Listed below are 7 crystals that contain oxygen together with their effective electron mass, formation energy, minimum direct gap and mean nearest-neighbour distance, as calculated with r2SCAN+D3(BJ) using VASP 6.6.1.

| crystal | structure | electron mass (mₑ) | formation energy (eV/atom) | minimum direct gap (eV) | mean nearest-neighbour distance (Å) |
|---|---|---|---|---|---|
| ZnSnO2 | P4/nmm | 0.360 | -1.3363 | 1.6 | 2.057 |
| ZnSn5O6 | Pm | 0.433 | -1.3856 | 1.9 | 2.131 |
| Ge2CO2 | I-4m2 | 0.295 | -0.8079 | 2.0 | 1.830 |
| ZnCdH4O4 | P2/m | 0.343 | -1.2209 | 2.6 | 1.212 |
| PbO | Pbcm | 0.338 | -1.2889 | 2.7 | 2.233 |
| MgZrO3 | P4mm | 0.453 | -3.0913 | 3.2 | 2.009 |
| Ge3Sb2O9 | P6_3/m | 1.054 | -1.7072 | 3.9 | 1.778 |

The highest formation energy in the table belongs to Ge2CO2 (-0.8079 eV/atom), the lowest to MgZrO3 (-3.0913 eV/atom). The effective electron mass and the formation energy tend to move in opposite directions: where the effective electron mass is larger, the formation energy is mostly lower. The comparison of ZnCdH4O4 with PbO departs from the trend: the effective electron mass is 0.343 mₑ for ZnCdH4O4 and 0.338 mₑ for PbO, but the formation energy is -1.2209 eV/atom and -1.2889 eV/atom, so ZnCdH4O4 has the higher value.